I ran PET-OMat-S calculations in UPET for 19 films that contain cadmium, and the table gives the surface energy and mean nearest-neighbour distance that came out of them.

| crystal | crystal structure | film | surface energy (J/m²) | mean nearest-neighbour distance (Å) |
|---|---|---|---|---|
| MgZn2CdO4(010) | Amm2 | 12.0 Å | 2.151 | 1.972 |
| CdS(11-20) | wurtzite | 12.6 Å | 0.315 | 2.524 |
| CdSnTe3(11-20) | R3m | 4.4 Å | 0.003 | 2.863 |
| CdSe(110) | zinc blende | 6.6 Å | 0.291 | 2.636 |
| ZrCd2(110) | I4/mmm | 11.0 Å | 1.075 | 3.059 |
| MgCd4Se5(11-20) | R3m | 6.5 Å | 0.322 | 2.609 |
| CdAg2(100) | Immm | 9.1 Å | 0.774 | 2.894 |
| Ba3Cd2Sb4(010) | C2/m | 7.4 Å | 0.467 | 3.037 |
| HgCdSe2(11-20) | P3m1 | 4.4 Å | 0.136 | 2.603 |
| Cd5Se2S3(11-20) | R3m | 8.5 Å | 0.293 | 2.549 |
| Cd5Se4S(100) | Imm2 | 6.5 Å | 0.304 | 2.593 |
| Cd5SeS4(11-20) | R3m | 8.5 Å | 0.316 | 2.524 |
| Mg4CdO5(010) | Immm | 6.5 Å | 0.685 | 2.148 |
| Ti2Cd(110) | I4/mmm | 8.1 Å | 1.522 | 2.813 |
| MnCdTe2(100) | Pmn2_1 | 6.9 Å | 0.239 | 2.727 |
| CdHg4S5(100) | Imm2 | 8.3 Å | 0.186 | 2.509 |
| CdNiSb4(001) | P2_1/c | 9.9 Å | 0.249 | 2.644 |
| CdTiO3(10-11) | R-3 | 8.7 Å | 0.902 | 1.926 |
| CdCl2(001) | Pnnm | 5.8 Å | 0.281 | 2.455 |

Knowing the surface energy of a crystal in this table tells me little about its mean nearest-neighbour distance.